**Calculated volume per atom and density across crystals of three elements**

The table below collects the calculated volume per atom and density of 18 crystals of three elements, obtained with PBE in VASP. As for the mean atomic mass, it follows from the formula and involves no calculation.

```
crystal            mean atomic mass (u)  volume per atom (Å³)  density (g/cm³)
Li3Ta2O (R-3m)                       66                 12.74            8.662
Al4B3Sb (C2/m)                       33                 13.74            3.960
Be3CdS2 (Pc)                         34                 16.15            3.488
KHf3O2 (P-3m1)                      101                 17.56            9.560
KTaH6 (P4/mmm)                       28                 17.65            2.659
WSiGe4 (F-43m)                       84                 17.76            7.830
HfTi2Ge3 (Immm)                      82                 18.40            7.402
Ga3InP4 (P4/mmm)                     56                 18.48            5.031
PrScO (P6_3mc)                       67                 19.06            5.862
Sb2TeO2 (P1)                         81                 20.67            6.477
MgSiSe3 (R-3c)                       58                 21.44            4.481
Zn5Se2S3 (P1)                        58                 21.57            4.473
CdZnS2 (Pmc2_1)                      60                 23.06            4.355
Sc4InSb (F-43m)                      69                 24.12            4.778
La2Ta2O (P4/nmm)                    131                 25.71            8.470
ZnCd3Se2 (P6/mmm)                    93                 28.99            5.351
Al2InSb3 (P3m1)                      89                 32.22            4.587
Mg3Cd2Te3 (R-3m)                     85                 32.87            4.297
```

The density ranges from 2.659 g/cm³ for KTaH6 to 9.560 g/cm³ for KHf3O2. Crystals with a higher mean atomic mass mostly have a higher density as well. An exception appears with Al2InSb3 and Li3Ta2O. Although Al2InSb3 has the higher mean atomic mass (89 u against 66 u), its density of 4.587 g/cm³ is lower than the 8.662 g/cm³ of Li3Ta2O. Al2InSb3 is the less dense of the two despite its heavier atoms, because they take up more room (a volume per atom of 32.22 Å³ against 12.74 Å³ for Li3Ta2O). Among the 5 crystals that contain oxygen, the mean density is 7.806 g/cm³, compared with 4.822 g/cm³ for the remaining ones.